Results for crystals of space group R3m: density of states near the Fermi level, volume per atom and density

The values in this table come from PBEsol calculations in Quantum ESPRESSO and cover the density of states near the Fermi level, volume per atom and density of 8 crystals of space group R3m. The formula alone fixes the mean atomic mass, so this column is not a calculated result.

| crystal | DOS within 0.2 eV of the Fermi level (states/eV per atom) | mean atomic mass (u) | volume per atom (Å³) | density (g/cm³) |
|---|---|---|---|---|
| Ti2GaN | 0.46 | 44.87 | 12.664 | 5.9 |
| Hf3CN | 0.61 | 112.30 | 14.085 | 13.2 |
| ZrHf2CN | 0.72 | 94.84 | 14.378 | 11.0 |
| Ag3Au3Sn2 | 0.28 | 143.99 | 18.420 | 13.0 |
| Si7GeSn2 | 0.09 | 50.66 | 22.843 | 3.7 |
| GaSbP2 | 0.16 | 63.36 | 25.183 | 4.2 |
| GaInBiSb | 0.10 | 128.82 | 33.170 | 6.4 |
| In5Sb4As | 0.03 | 113.61 | 33.233 | 5.7 |

In5Sb4As marks the lower end of the density of states near the Fermi level values with 0.03 states/eV per atom, and ZrHf2CN the upper end with 0.72 states/eV per atom. Crystals with a larger volume per atom mostly have a lower density of states near the Fermi level. Counter to this tendency, the density of states near the Fermi level of ZrHf2CN (0.72 states/eV per atom) is higher than that of Ti2GaN (0.46 states/eV per atom), even though the volume per atom of ZrHf2CN is larger (14.378 Å³ vs 12.664 Å³). For the 3 crystals that contain nitrogen, the mean density of states near the Fermi level comes to 0.60 states/eV per atom. The remaining crystals average 0.13 states/eV per atom.